Below are the longitudinal speed of sound, bulk modulus and density of 13 crystals of space group R3m that contain selenium. They come from Stillinger-Weber calculations in LAMMPS 22 Jul 2025. The column for mean atomic mass is derived from the formula rather than calculated.

| crystal | mean atomic mass (u) | longitudinal speed of sound (km/s) | bulk modulus (GPa) | density (g/cm³) |
|---|---|---|---|---|
| Hg5Te2Se3 | 149.5 | 2.9 | 47.0 | 8.2 |
| CdHgTeSe | 129.9 | 3.2 | 46.7 | 7.0 |
| Hg7Se3S4 | 126.4 | 3.4 | 60.7 | 8.0 |
| Cd2TeSe | 107.8 | 3.7 | 47.4 | 5.8 |
| Zn5Te4Se | 91.6 | 4.1 | 61.0 | 5.6 |
| Zn2Cd2TeSe3 | 90.0 | 4.1 | 60.1 | 5.7 |
| ZnCdSe2 | 83.9 | 4.2 | 60.2 | 5.6 |
| Zn3CdTeSe3 | 84.1 | 4.4 | 65.2 | 5.5 |
| Cd7Se3S4 | 82.3 | 4.5 | 57.8 | 5.2 |
| Zn4HgSe2S3 | 71.6 | 4.6 | 77.2 | 5.4 |
| Zn7Se3S4 | 58.8 | 5.1 | 83.5 | 4.6 |
| Zn4CdSeS4 | 58.1 | 5.3 | 80.9 | 4.5 |
| Zn5Te2SeS2 | 72.5 | 5.3 | 95.5 | 5.0 |

Along Zn7Se3S4 5.1 km/s, Cd7Se3S4 4.5 km/s, Hg7Se3S4 3.4 km/s, the longitudinal speed of sound goes down at each step. The series differs in one element, which moves down its group. In most cases, a higher density goes with a lower longitudinal speed of sound.

Compare Hg7Se3S4 with CdHgTeSe. The density of Hg7Se3S4 is higher, at 8.0 g/cm³ against 7.0 g/cm³. But its longitudinal speed of sound is higher, at 3.4 km/s against 3.2 km/s. For the 8 crystals that contain zinc, the longitudinal speed of sound averages 4.6 km/s. The remaining crystals average 3.5 km/s.